### Crystals that contain zirconium compared by shear modulus, maximum zone-centre phonon frequency without LO shift and density

The table lists the shear modulus, maximum zone-centre phonon frequency without LO shift and density of 14 crystals that contain zirconium, all calculated with PET-OMAD-S in UPET.

| crystal | shear modulus (GPa) | max. phonon at Γ, no LO shift (cm⁻¹) | density (g/cm³) |
|---|---|---|---|
| Zr3Cu2Rh (Cmmm) | 25.01 | 198.5 | 8.25 |
| ZrHfGa (Ima2) | 53.14 | 233.7 | 9.67 |
| ZrHfV2W2 (Pmma) | 43.76 | 324.5 | 12.09 |
| ZrTaNbSi6 (P2) | 108.26 | 375.5 | 6.60 |
| Zr5HfN6 (C2/m) | 137.34 | 539.4 | 8.49 |
| ZrTiN (Pmn2_1) | 119.62 | 580.1 | 6.12 |
| Zr4HfCN4 (Imm2) | 141.02 | 592.9 | 8.54 |
| Zr2Hf2CN3 (Imm2) | 152.64 | 601.6 | 10.44 |
| ZrHf3CN3 (Amm2) | 157.97 | 640.1 | 12.09 |
| ZrGeC2 (P3m1) | 48.66 | 669.6 | 5.52 |
| ZrTi2WN2 (Amm2) | 125.74 | 679.8 | 8.61 |
| ZrTiC2 (C2/m) | 153.35 | 720.1 | 5.96 |
| ZrW2MoN4 (P3m1) | 213.16 | 930.3 | 12.22 |
| ZrTiMo4N6 (P-3m1) | 202.02 | 956.5 | 8.35 |

The table shows a tendency for the maximum zone-centre phonon frequency without LO shift to rise along with the shear modulus. Compare Zr5HfN6 and ZrGeC2: the shear modulus is 137.34 GPa for Zr5HfN6 and 48.66 GPa for ZrGeC2, while the maximum zone-centre phonon frequency without LO shift is 539.4 cm⁻¹ and 669.6 cm⁻¹. Against the tendency, the maximum zone-centre phonon frequency without LO shift of Zr5HfN6 is lower. No crystal in the table exceeds the maximum zone-centre phonon frequency without LO shift of ZrTiMo4N6, and none falls below that of Zr3Cu2Rh. Averaged over the 8 crystals that contain nitrogen, the maximum zone-centre phonon frequency without LO shift is 690.1 cm⁻¹. The remaining crystals average 420.3 cm⁻¹.